For 12 crystals that contain silicon, effective electron mass and mean nearest-neighbour distance were calculated with r2SCAN, using VASP.

```
crystal             electron mass (mₑ)  mean nearest-neighbour distance (Å)
Na2Si2O5 (Ccc2)                   0.52                               1.7596
SiGeO4 (I4_1md)                   0.36                               1.7852
Si3Sn3N8 (P-6)                    0.30                               1.8167
CsAlSiO4 (P6_3)                   0.44                               1.8565
Si4SnC5 (R3m)                     0.33                               1.9000
TiSi2C3 (P6_3mc)                  0.77                               1.9124
ZrSi4C5 (R3m)                     0.34                               1.9150
CsLaSi2O6 (P4/mmm)                0.27                               2.0285
Ag2HgSiTe3O (Cm)                  0.15                               2.2902
Be2SiSnSbAs3 (P1)                 0.28                               2.3443
Si5Ge6Sn (Pm)                     0.28                               2.4103
Cd2SiGeAs4 (I-4)                  0.05                               2.4475
```

The effective electron mass is largest for TiSi2C3, at 0.77 mₑ, and smallest for Cd2SiGeAs4, at 0.05 mₑ. Where the mean nearest-neighbour distance is larger, the effective electron mass is usually smaller. Compare TiSi2C3 and SiGeO4: the mean nearest-neighbour distance is larger for TiSi2C3 (1.9124 Å, against 1.7852 Å), but the effective electron mass is larger (0.77 mₑ, against 0.36 mₑ). Split by whether they contain carbon, the crystals give mean effective electron mass values of 0.48 mₑ (3 crystals) and 0.29 mₑ (the rest).